For 9 crystals that contain titanium, the formation energy and mean nearest-neighbour distance listed here were calculated with MACE-MPA-0, using MACE. The mean atomic mass is given by the chemical formula alone and was not calculated.

| crystal | structure | mean atomic mass (u) | formation energy (eV/atom) | mean nearest-neighbour distance (Å) |
|---|---|---|---|---|
| Ti3Ta2Ru5 | P2/m | 101.1 | -0.5998 | 2.6742 |
| Ti4FeNiIr2 | R-3m | 86.3 | -0.6490 | 2.6282 |
| Ti5NiPb2B | Amm2 | 80.4 | -0.2000 | 2.4709 |
| TiTaAl4 | Amm2 | 56.1 | -0.3463 | 2.7204 |
| HfTiO4 | C2/m | 48.4 | -3.4510 | 1.9459 |
| ZrTiMoN3 | Pm | 46.2 | -1.2436 | 2.1086 |
| SrSc2TiO6 | P4/mmm | 32.1 | -2.6888 | 2.1435 |
| TiCrN2 | P2/m | 32.0 | -1.0895 | 2.0349 |
| TiSiO4 | Ima2 | 23.3 | -3.0320 | 1.6903 |

Across the table, the formation energy is highest for Ti5NiPb2B (-0.2000 eV/atom) and lowest for HfTiO4 (-3.4510 eV/atom). Broadly, the formation energy and the mean nearest-neighbour distance move in the same direction: the higher the one, the larger the other, with some exceptions. An exception appears with Ti5NiPb2B and Ti3Ta2Ru5. Although Ti5NiPb2B has the higher formation energy (-0.2000 eV/atom against -0.5998 eV/atom), its mean nearest-neighbour distance of 2.4709 Å is smaller than the 2.6742 Å of Ti3Ta2Ru5. Another counterexample involves TiCrN2 and SrSc2TiO6. The formation energy of TiCrN2 is higher, at -1.0895 eV/atom against -2.6888 eV/atom for SrSc2TiO6, whereas its mean nearest-neighbour distance, 2.0349 Å, is smaller than that of SrSc2TiO6, 2.1435 Å.